Crystals of three elements: effective electron mass, effective hole mass and band gap

For 9 crystals of three elements, the effective electron mass, effective hole mass and band gap were calculated with r2SCAN+rVV10, using VASP 6.6.1. The results are collected in the table that follows. The geometries were not optimised in these calculations but taken from an earlier relaxation with rev-vdW-DF2. The mean atomic mass is included for reference. It depends only on the formula and not on any calculation.

```json
[
  {"crystal": "W3MoSe8", "structure": "P-6m2", "electron mass (mₑ)": 0.5, "hole mass (mₑ)": 0.895, "band gap (eV)": 1.00, "mean atomic mass (u)": 106.60},
  {"crystal": "Sn2AsBr", "structure": "Pmn2_1", "electron mass (mₑ)": 0.2, "hole mass (mₑ)": 0.281, "band gap (eV)": 0.45, "mean atomic mass (u)": 98.06},
  {"crystal": "CdSnS2", "structure": "P-6m2", "electron mass (mₑ)": 0.3, "hole mass (mₑ)": 1.024, "band gap (eV)": 0.51, "mean atomic mass (u)": 73.81},
  {"crystal": "WMoS4", "structure": "Pmma", "electron mass (mₑ)": 0.6, "hole mass (mₑ)": 0.712, "band gap (eV)": 0.97, "mean atomic mass (u)": 68.01},
  {"crystal": "WMoO4", "structure": "P-6m2", "electron mass (mₑ)": 0.6, "hole mass (mₑ)": 0.494, "band gap (eV)": 0.54, "mean atomic mass (u)": 57.30},
  {"crystal": "Sc2Ge2S5", "structure": "P-3m1", "electron mass (mₑ)": 0.4, "hole mass (mₑ)": 0.373, "band gap (eV)": 1.08, "mean atomic mass (u)": 43.94},
  {"crystal": "Al2SeS", "structure": "P-6m2", "electron mass (mₑ)": 0.5, "hole mass (mₑ)": 0.552, "band gap (eV)": 1.52, "mean atomic mass (u)": 41.25},
  {"crystal": "CrPS4", "structure": "C2/m", "electron mass (mₑ)": 0.9, "hole mass (mₑ)": 1.091, "band gap (eV)": 1.13, "mean atomic mass (u)": 35.20},
  {"crystal": "Mg3GeO4", "structure": "Cm", "electron mass (mₑ)": 0.5, "hole mass (mₑ)": 2.241, "band gap (eV)": 2.46, "mean atomic mass (u)": 26.19}
]
```

The spread in band gap is bounded by Sn2AsBr, at 0.45 eV, and Mg3GeO4, at 2.46 eV. Where the mean atomic mass is higher, the band gap is generally smaller. The trend fails for W3MoSe8 against CdSnS2: W3MoSe8 leads in mean atomic mass (106.60 u against 73.81 u), but its band gap is larger (1.00 eV against 0.51 eV).